## Point defects in crystals that contain scandium: change in volume per atom and substitution energy

This table holds calculated change in volume per atom and substitution energy of 9 point defects in crystals that contain scandium. Method: r2SCAN, program: VASP.

```
crystal,crystal structure,defect,change in volume (%),substitution energy (eV)
MgSc2S4,spinel,"Y-doped, cell of 28 atoms",1.7,-0.38
ScAlInN3,P3m1,"Pb-doped, cell of 36 atoms",1.2,2.34
YSc4GaN6,P2/m,"C-doped, cell of 24 atoms",1.2,4.15
Sc3InN4,P4/mmm,"C-doped, cell of 32 atoms",0.7,3.98
Y2ScInN4,R3m,"Si-doped, cell of 32 atoms",-0.4,0.17
ScPtSb,half-Heusler,"Fe-doped, cell of 24 atoms",-0.6,3.03
ScNi2,cubic Laves,"Mg-doped, cell of 24 atoms",-0.6,0.65
LiSc2Pt,Heusler,"Ti-doped, cell of 32 atoms",-0.9,0.75
ScAlN2,Cm,"Si-doped, cell of 36 atoms",-1.6,1.21
```

Change in volume per atom ranges from −1.6 % for Si-doped ScAlN2 to 1.7 % for Y-doped MgSc2S4. Sorting by the substitution energy leaves the change in volume per atom without a clear pattern. Defect energies are for neutral defects, with atoms exchanged with the pure elements.